For 11 gallium-doped crystals, the substitution energy and maximum atomic spin moment were calculated with PBE using the unnamed code. The results are given in the table.

```
crystal,crystal structure,defect,substitution energy (eV),max. spin moment of an atom (μB)
CdBr2,–,"Ga-doped, sheet, cell of 36 atoms",1.129,0.3
Fe3CoNi2,Pmmm,"Ga-doped, cell of 36 atoms",-0.372,2.6
MnZn,CsCl type,"Ga-doped, cell of 32 atoms",-0.146,3.3
CeCu2Ge2,I4/mmm,"Ga-doped, cell of 25 atoms",0.121,0.6
TiNiO3,R-3,"Ga-doped, cell of 40 atoms",-1.788,1.5
Si2GeO6,C2,"Ga-doped, cell of 36 atoms",5.564,0.1
SnO2,Pbcn,"Ga-doped, cell of 24 atoms",1.658,0.3
MgBe3O4,I-42m,"Ga-doped, cell of 64 atoms",4.450,0.1
YScSi2O7,C2,"Ga-doped, cell of 33 atoms",5.518,0.3
GeFe2O4,spinel,"Ga-doped, cell of 28 atoms",-1.088,3.5
MnS,I-4m2,"Ga-doped, cell of 32 atoms",0.733,3.8
```

Crystals with a higher substitution energy tend to have a smaller maximum atomic spin moment, although not without exception. Compared with Ga-doped TiNiO3, Ga-doped MnS has a higher substitution energy (0.733 eV against -1.788 eV) and nevertheless a larger maximum atomic spin moment (3.8 μB against 1.5 μB).

Energies are reported for neutral defects, with atoms added or removed relative to the pure elements.